Below, the density, band gap and mean nearest-neighbour distance of 10 crystals that contain selenium are shown. These values were obtained from LDA calculations in CP2K 2026.2.

| crystal | density (g/cm³) | band gap (eV) | mean nearest-neighbour distance (Å) |
|---|---|---|---|
| ZnAlAsSe (R3m) | 4.637 | 1.4 | 2.4097 |
| MgAlGaSe4 (I-4) | 4.270 | 2.1 | 2.4170 |
| Mo4TeSe2S5 (Pm) | 6.191 | 0.4 | 2.4331 |
| MgSe (wurtzite) | 3.308 | 2.4 | 2.5626 |
| InSe (P6_3mc) | 5.679 | 0.2 | 2.6285 |
| SnSe2 (rutile) | 5.693 | 0.0 | 2.6434 |
| Cd4TeSe3 (P4/mmm) | 7.299 | 0.0 | 2.7809 |
| Cd6Te3Se2S (C2/m) | 7.243 | 0.0 | 2.8099 |
| BiSbTeSe2 (P2/m) | 7.244 | 0.2 | 2.8852 |
| SnPbTeSe (P4/mmm) | 7.613 | 0.0 | 3.0661 |

On the whole, the mean nearest-neighbour distance is larger in crystals whose density is higher. The trend is not without exceptions. Against this tendency, the mean nearest-neighbour distance of ZnAlAsSe (2.4097 Å) is smaller than that of MgSe (2.5626 Å), although ZnAlAsSe has a higher density (4.637 g/cm³ against 3.308 g/cm³).

Of all entries, the density of SnPbTeSe is highest (7.613 g/cm³). That of MgSe is lowest (3.308 g/cm³). A mean density of 7.118 g/cm³ is obtained for the 5 crystals that contain tellurium. The remaining crystals give 4.717 g/cm³.